For 13 crystals that contain boron, the following table gives the mean nearest-neighbour distance and minimum direct gap. These values come from calculations with PBE, carried out in SIESTA. The mean atomic mass requires no calculation of the crystal at all, since it follows from the formula.

\begin{tabular}{lrrr}
\hline
crystal & mean atomic mass (u) & mean nearest-neighbour distance (Å) & minimum direct gap (eV) \\
\hline
BAs (wurtzite) & 42.87 & 2.094 & 2.16 \\
B3Sb2As (I-4m2) & 58.48 & 2.217 & 0.95 \\
Sc5BN6 (P3m1) & 26.64 & 1.979 & 1.92 \\
InB2AsN2 (Cm) & 39.90 & 1.605 & 0.51 \\
Al3BAs4 (R3m) & 48.93 & 2.343 & 0.39 \\
ScB3N4 (Cm) & 16.68 & 1.563 & 1.06 \\
Al2GaBN4 (Pm) & 23.82 & 1.753 & 3.62 \\
AlBAs2 (P-4m2) & 46.91 & 2.248 & 0.87 \\
Ga2In3BN6 (P3m1) & 48.23 & 1.941 & 0.20 \\
BNO2 (Pmm2) & 14.20 & 1.450 & 0.31 \\
BC2N (Pmm2) & 12.21 & 1.556 & 1.92 \\
B5SbP4 (Imm2) & 29.97 & 2.003 & 0.65 \\
AlB3P2N2 (P3m1) & 18.67 & 1.747 & 0.72 \\
\hline
\end{tabular}

The table suggests that the mean nearest-neighbour distance follows the mean atomic mass in the same direction, so that a higher mean atomic mass generally goes along with a larger mean nearest-neighbour distance. A counterexample is provided by InB2AsN2, whose mean atomic mass of 39.90 u is higher than the 26.64 u of Sc5BN6, while its mean nearest-neighbour distance (1.605 Å) is nevertheless smaller than the 1.979 Å of Sc5BN6. The mean nearest-neighbour distance ranges from 1.450 Å for BNO2 up to 2.343 Å for Al3BAs4, so these two crystals mark the smallest and the largest mean nearest-neighbour distance in the table.